Exercise: net spin moment per atom outside the frozen 4f shells, formation energy and volume per atom of crystals of four elements

Below are 8 crystals of four elements. Their net spin moment per atom outside the frozen 4f shells, formation energy and volume per atom were computed at the PBE level with VASP 6.6.1. The calculations do not produce the mean atomic mass. That value is fixed by the composition of each crystal.

| crystal | structure | net moment per atom, without frozen 4f (μB) | formation energy (eV/atom) | volume per atom (Å³) | mean atomic mass (u) |
|---|---|---|---|---|---|
| DyMg2Cr3S8 | R-3m | 0.0 | −1.40 | 20.3 | 44.54 |
| Er2GaNi4Si3 | P4mm | 0.0 | −0.77 | 15.1 | 72.33 |
| NdHoFeSi2 | C2/m | 0.0 | −0.65 | 19.6 | 84.24 |
| HoEr2CoGe3 | C2/m | 0.0 | −0.79 | 20.3 | 110.90 |
| Ho3Sc3MnP4 | P6_3mc | 0.1 | −1.02 | 19.6 | 73.50 |
| Dy2MnFe4Ge8 | P-3m1 | 0.2 | −0.24 | 15.8 | 78.96 |
| DyMn2CoSi2 | Cmmm | 0.7 | −0.53 | 14.6 | 64.58 |
| Dy2Cr3Fe14P3 | R-3m | 0.9 | −0.04 | 13.9 | 61.62 |

Compare any two crystals in the table. In most cases, the one with the larger volume per atom has the lower formation energy. An example against the trend is NdHoFeSi2 compared with Er2GaNi4Si3. With 19.6 Å³ against 15.1 Å³, NdHoFeSi2 has the larger volume per atom. Its formation energy, however, is higher: −0.65 eV/atom against −0.77 eV/atom. Split the table into two groups. The 3 crystals that contain iron have a mean formation energy of −0.31 eV/atom. The others have a mean of −0.90 eV/atom. Of all the crystals, Dy2Cr3Fe14P3 has the highest formation energy, with −0.04 eV/atom. At the other end stands DyMg2Cr3S8, with −1.40 eV/atom.